The longitudinal speed of sound, shear modulus and mean nearest-neighbour distance of 10 crystals of space group Pmmm have been calculated with MACE-MPA-0, using MACE. The results are collected in the following table.

```json
[
  {"crystal": "Hf2AlPt", "longitudinal speed of sound (km/s)": 3.96, "shear modulus (GPa)": 49.3, "mean nearest-neighbour distance (Å)": 2.93},
  {"crystal": "TaRu2W", "longitudinal speed of sound (km/s)": 4.76, "shear modulus (GPa)": 75.5, "mean nearest-neighbour distance (Å)": 2.75},
  {"crystal": "MnCu3", "longitudinal speed of sound (km/s)": 4.81, "shear modulus (GPa)": 46.3, "mean nearest-neighbour distance (Å)": 2.58},
  {"crystal": "Sc2ZrAs2Se2", "longitudinal speed of sound (km/s)": 5.18, "shear modulus (GPa)": 46.2, "mean nearest-neighbour distance (Å)": 2.69},
  {"crystal": "TiNbAl2Co2Pt2", "longitudinal speed of sound (km/s)": 5.22, "shear modulus (GPa)": 67.1, "mean nearest-neighbour distance (Å)": 2.62},
  {"crystal": "Mn2Fe3Co3", "longitudinal speed of sound (km/s)": 5.61, "shear modulus (GPa)": 77.4, "mean nearest-neighbour distance (Å)": 2.45},
  {"crystal": "HfGeSn2O8", "longitudinal speed of sound (km/s)": 6.59, "shear modulus (GPa)": 91.9, "mean nearest-neighbour distance (Å)": 2.02},
  {"crystal": "Nb3Al5", "longitudinal speed of sound (km/s)": 6.86, "shear modulus (GPa)": 68.6, "mean nearest-neighbour distance (Å)": 2.76},
  {"crystal": "KNaTaNbO6", "longitudinal speed of sound (km/s)": 7.48, "shear modulus (GPa)": 101.4, "mean nearest-neighbour distance (Å)": 2.17},
  {"crystal": "HfSi2GeO8", "longitudinal speed of sound (km/s)": 8.14, "shear modulus (GPa)": 137.6, "mean nearest-neighbour distance (Å)": 1.85}
]
```

Where the shear modulus is higher, the mean nearest-neighbour distance is mostly smaller. Against the trend, a higher shear modulus is found for TaRu2W than for MnCu3 (75.5 GPa and 46.3 GPa), whereas the mean nearest-neighbour distance of TaRu2W is larger: 2.75 Å, compared with 2.58 Å. The mean nearest-neighbour distance ranges from 1.85 Å for HfSi2GeO8 to 2.93 Å for Hf2AlPt.